Calculated ionisation energy, minimum direct gap and electron affinity of films that contain cadmium

What follows is a table of 6 films that contain cadmium with their ionisation energy, minimum direct gap and electron affinity, each value calculated with PBEsol+D3(BJ) in VASP. I should add that the structures used here had already been relaxed with PBE.

```json
[
  {"crystal": "ZnCdTe2(11-20)", "crystal structure": "R3m", "film": "6.8 Å", "ionisation energy (eV)": 5.3, "minimum direct gap (eV)": 1.524, "electron affinity (eV)": 3.8},
  {"crystal": "Cd2SeS(11-20)", "crystal structure": "P3m1", "film": "4.3 Å", "ionisation energy (eV)": 6.1, "minimum direct gap (eV)": 2.232, "electron affinity (eV)": 3.8},
  {"crystal": "CdZnS2(11-20)", "crystal structure": "R3m", "film": "6.0 Å", "ionisation energy (eV)": 6.0, "minimum direct gap (eV)": 1.952, "electron affinity (eV)": 4.0},
  {"crystal": "CdTe(10-10)", "crystal structure": "wurtzite", "film": "12.1 Å", "ionisation energy (eV)": 5.4, "minimum direct gap (eV)": 1.131, "electron affinity (eV)": 4.2},
  {"crystal": "CdSnP2(11-20)", "crystal structure": "R3m", "film": "4.2 Å", "ionisation energy (eV)": 5.6, "minimum direct gap (eV)": 1.398, "electron affinity (eV)": 4.2},
  {"crystal": "ZnCdO2(11-20)", "crystal structure": "P3m1", "film": "6.9 Å", "ionisation energy (eV)": 5.9, "minimum direct gap (eV)": 0.900, "electron affinity (eV)": 5.0}
]
```

The minimum direct gap ranges from 0.900 eV for ZnCdO2(11-20) up to 2.232 eV for Cd2SeS(11-20). The minimum direct gap tends to move opposite to the electron affinity, in the sense that crystals whose electron affinity is larger mostly have a smaller minimum direct gap. Not every pair fits, though. CdZnS2(11-20) has an electron affinity of 4.0 eV and ZnCdTe2(11-20) one of 3.8 eV, so CdZnS2(11-20) is the one with the larger electron affinity, and still its minimum direct gap of 1.952 eV is larger than the 1.524 eV of ZnCdTe2(11-20).